## Table of mean nearest-neighbour distance and work function for films with (111) faces that contain silicon

This table covers 8 films with (111) faces that contain silicon. Its columns give the mean nearest-neighbour distance and work function. The numbers come from PBE calculations run in GPAW.

| crystal | crystal structure | film | mean nearest-neighbour distance (Å) | work function (eV) |
|---|---|---|---|---|
| CoSi2(111) | fluorite | 15.5 Å | 2.31 | 5.075 |
| Fe3Si(111) | Cu3Au type | 4.1 Å | 2.48 | 4.793 |
| NiSi2(111) | fluorite | 9.4 Å | 2.33 | 4.506 |
| Co2CuSi3(111) | – | 12 Å, Cu at the surface | 2.30 | 4.453 |
| Co2WSi3(111) | – | 12 Å, W at the surface | 2.32 | 4.255 |
| VCo2Si3(111) | – | 12 Å, V at the surface | 2.32 | 3.309 |
| V2Co3Si4(111) | – | 9 Å, V at the surface | 2.31 | 3.289 |
| TiCo2Si3(111) | – | 12 Å, Ti at the surface | 2.32 | 2.984 |

Let us start with the mean nearest-neighbour distance. Fe3Si(111) has the largest mean nearest-neighbour distance in the table, at 2.48 Å. Co2CuSi3(111) has the smallest, at 2.30 Å. The work function does not rise or fall in any clear way with the mean nearest-neighbour distance. For these crystals, the two seem unrelated.